### Calculated maximum shift of a host atom, outward shift of the neighbours and defect formation energy for point defects in crystals that contain aluminium

Calculations with LDA in CP2K give the maximum shift of a host atom, outward shift of the neighbours and defect formation energy shown here. The set holds 11 point defects in crystals that contain aluminium.

```
crystal     crystal structure                                                                         defect  max. shift of a host atom (Å)  mean outward shift of neighbours (Å)  defect formation energy (eV)
Al2CdSnO6               P-3m1                                     O vacancy (next to 3 Al), cell of 29 atoms                          0.336                                -0.046                          6.31
Al3Ga3PN5                P3m1                                     Ga vacancy (site 1 of 3), cell of 35 atoms                          0.393                                 0.321                          4.30
AlAs              zinc blende                                                   As vacancy, cell of 53 atoms                          0.208                                -0.208                          3.96
AlInAs2                 P-4m2            As vacancy, +2% biaxial strain in the (001) plane, cell of 31 atoms                          0.536                                -0.127                          3.28
Al2Ga5As6P                R3m                                     As vacancy (site 1 of 6), cell of 41 atoms                          0.789                                -0.240                          3.28
TiAl4Cu                 I-4m2                                                   Ti vacancy, cell of 23 atoms                          0.090                                -0.009                          1.76
Al3In3As5P               P3m1                              As-on-In antisite (site 3 of 3), cell of 36 atoms                          0.087                                -0.002                          1.47
NaAlSi                 P4/nmm                                            Al-on-Na antisite, cell of 24 atoms                          0.089                                -0.041                          1.34
Ti4AlGeC2               P-6m2  Al-on-Ge antisite, −1.2% biaxial strain in the (0001) plane, cell of 32 atoms                          0.030                                 0.013                          0.48
AlIn2SbP2                Imm2                                            In-on-Al antisite, cell of 30 atoms                          0.155                                 0.143                          0.47
AlAg                     R-3m                                            Ag-on-Al antisite, cell of 32 atoms                          0.076                                 0.024                         -0.25
```

Look at maximum shift of a host atom and defect formation energy side by side. A larger maximum shift of a host atom usually comes with a higher defect formation energy. Not every crystal fits. The As vacancy in Al2Ga5As6P has a larger maximum shift of a host atom than the O vacancy in Al2CdSnO6 (0.789 Å against 0.336 Å), but a lower defect formation energy (3.28 eV against 6.31 eV). The In-on-Al antisite in AlIn2SbP2 and the As-on-In antisite in Al3In3As5P also break the pattern. The In-on-Al antisite in AlIn2SbP2 has the larger maximum shift of a host atom, 0.155 Å against 0.087 Å. Yet its defect formation energy is lower: 0.47 eV against 1.47 eV. The largest maximum shift of a host atom belongs to the As vacancy in Al2Ga5As6P (0.789 Å). The smallest maximum shift of a host atom belongs to the Al-on-Ge antisite in Ti4AlGeC2 (0.030 Å). A mean maximum shift of a host atom of 0.405 Å holds for the 4 crystals that contain arsenic. The remaining crystals average 0.167 Å.

Neutral defects are considered. Atoms are exchanged with the pure elements when the energies are computed.